Calculated values (LDA, FLEUR) of the degree of spin polarisation near the Fermi level, density of states near the Fermi level and maximum atomic spin moment are tabulated for 10 crystals of two elements. Prior to these calculations, all structures had been relaxed with PBEsol. Values of mean atomic mass follow directly from the chemical formula.

| crystal | structure | degree of spin polarisation (%) | mean atomic mass (u) | DOS within 0.2 eV of the Fermi level (states/eV per atom) | max. spin moment of an atom (μB) |
|---|---|---|---|---|---|
| CrAu3 | Cu3Au type | 7.1 | 160.7 | 0.549 | 3.651 |
| MnBi | NiAs type | 10.5 | 132.0 | 0.636 | 3.249 |
| Al2Fe5 | R-3m | 16.1 | 47.6 | 0.825 | 2.243 |
| AlCo | WC type | 4.4 | 43.0 | 0.837 | 0.371 |
| Fe3Co2 | I4/mmm | 56.8 | 57.1 | 0.870 | 2.631 |
| AlCo | P4/nmm | 42.9 | 43.0 | 1.073 | 0.863 |
| Co2Ni3 | Immm | 72.2 | 58.8 | 1.232 | 1.601 |
| FePb | P2_13 | 66.4 | 131.5 | 1.313 | 2.102 |
| CoMo3 | Pm-3n | 15.7 | 86.7 | 1.344 | 0.565 |
| Ni3Au | Cu3Au type | 75.0 | 93.3 | 1.739 | 0.519 |

As a rule, the density of states near the Fermi level falls as the maximum atomic spin moment rises in this table. Against the tendency, the density of states near the Fermi level of FePb is higher than that of AlCo (WC type) (1.313 states/eV per atom against 0.837 states/eV per atom), although FePb has the larger maximum atomic spin moment (2.102 μB against 0.371 μB). The largest maximum atomic spin moment in the table is found for CrAu3 (3.651 μB), the smallest for AlCo (WC type) (0.371 μB). A mean maximum atomic spin moment of 1.206 μB is found for the 5 crystals that contain cobalt, against 2.353 μB for the rest.